For 16 crystals of three elements, the table gives the volume per atom and density as we calculate them with PBE, using VASP. Unlike the other columns, the mean atomic mass follows directly from the formula.

\begin{tabular}{lrrr}
\hline
crystal & mean atomic mass (u) & volume per atom (Å³) & density (g/cm³) \\
\hline
HoAlTe3 (Amm2) & 115 & 39.1 & 4.9 \\
In3WTe (Pm-3m) & 131 & 31.4 & 6.9 \\
Sn2Pb3Se5 (R-3m) & 125 & 29.2 & 7.1 \\
ScAl3F (P4\_2/mcm) & 29 & 28.3 & 1.7 \\
LiGeBr2 (P-3m1) & 60 & 25.6 & 3.9 \\
LuSeBr (P-6m2) & 111 & 24.9 & 7.4 \\
BaAl2Os (R-3m) & 95 & 24.8 & 6.4 \\
PdPt2S6 (P-31m) & 77 & 23.2 & 5.5 \\
Zn5Se2S3 (Cm) & 58 & 21.5 & 4.5 \\
PtSi4Ge (Cmmm) & 63 & 16.9 & 6.2 \\
HoAuF4 (F222) & 73 & 16.7 & 7.2 \\
LaY3O6 (P3m1) & 50 & 14.5 & 5.8 \\
ZnSnN2 (P-4m2) & 53 & 13.9 & 6.3 \\
ScAl3N3 (P1) & 24 & 13.0 & 3.1 \\
NbAl2N3 (Cmmm) & 31 & 11.4 & 4.6 \\
BeRe2O3 (P6/mmm) & 72 & 10.7 & 11.1 \\
\hline
\end{tabular}

BeRe2O3 has the highest density in the table, 11.1 g/cm³, and ScAl3F has the lowest density, 1.7 g/cm³. Sorting the rows by density shows that the mean atomic mass mostly grows along with it, so a higher density tends to mean a higher mean atomic mass.

BeRe2O3 and HoAlTe3 go against this tendency. The density of BeRe2O3 is higher (11.1 g/cm³ against 4.9 g/cm³), yet its mean atomic mass is lower (72 u against 115 u). Density divides mean atomic mass by volume per atom, and HoAlTe3 loses on volume: 39.1 Å³ against 10.7 Å³ for BeRe2O3. That is why it is less dense despite its heavier atoms. A second exception involves LuSeBr and In3WTe: LuSeBr has the higher density (7.4 g/cm³ against 6.9 g/cm³), yet its mean atomic mass is lower than that of In3WTe (111 u against 131 u). For In3WTe the mean atomic mass is higher than for LuSeBr, yet the density is lower. This follows from the volume per atom, 31.4 Å³ against 24.9 Å³. A close match in density (7.1 g/cm³ for Sn2Pb3Se5, 7.2 g/cm³ for HoAuF4) does not carry over to the mean atomic mass, which is 125 u for Sn2Pb3Se5 and 73 u for HoAuF4.